**Calculated minimum optical phonon frequency, volume per atom and density for elemental crystals**

We ran AM05 calculations in VASP for 6 elemental crystals. The table shows the resulting minimum optical phonon frequency, volume per atom and density.

```
crystal,min. optical phonon at Γ (cm⁻¹),volume per atom (Å³),density (g/cm³)
Hf (hcp),79.51,21.56,13.748
Co (hcp),164.73,10.29,9.507
Cd (hcp),37.85,21.18,8.812
La (hcp),34.06,35.14,6.565
Ti (hcp),128.19,16.74,4.748
B (R-3m),485.48,7.15,2.511
```

B has the highest minimum optical phonon frequency in the table, with 485.48 cm⁻¹. La has the lowest minimum optical phonon frequency, with 34.06 cm⁻¹. Crystals with a higher minimum optical phonon frequency tend to have a smaller volume per atom. Not all crystals follow it. Hf has a higher minimum optical phonon frequency than Cd, 79.51 cm⁻¹ versus 37.85 cm⁻¹. Its volume per atom, however, is larger: 21.56 Å³ versus 21.18 Å³.